### The band gaps of crystals that contain boron

Calculations with rSCAN in VASP 6.6.1 provide the band gaps of 9 crystals that contain boron, which are set out in the table below. Before these calculations were carried out, the crystal structures had been relaxed with a different method, r2SCAN+rVV10. The mean atomic mass listed in the table is not a result of the calculations but follows directly from the chemical formula.

| crystal | structure | band gap (eV) | mean atomic mass (u) |
|---|---|---|---|
| AlBN2 | Aem2 | 2.82 | 16.45 |
| AlBN2 | P-3m1 | 2.58 | 16.45 |
| AlBN2 | P-6m2 | 2.77 | 16.45 |
| ScBN2 | P-3m1 | 0.00 | 20.95 |
| ScBN2 | Aem2 | 0.00 | 20.95 |
| GaBP2 | P-6m2 | 0.72 | 35.62 |
| InBN2 | P-3m1 | 0.00 | 38.41 |
| GaBAs2 | P-6m2 | 0.27 | 57.59 |
| GaBSb2 | P-6m2 | 0.00 | 81.01 |

Each step down the group in the series GaBP2 0.72 eV, GaBAs2 0.27 eV, GaBSb2 0.00 eV brings a decrease in the band gap. Broadly speaking, the band gap falls as the mean atomic mass rises in this set, so that crystals with a higher mean atomic mass mostly show a smaller band gap. GaBAs2 runs against this tendency: its mean atomic mass of 57.59 u is higher than that of ScBN2 (P-3m1) (20.95 u), yet its band gap, 0.27 eV, is larger than the 0.00 eV found for ScBN2 (P-3m1).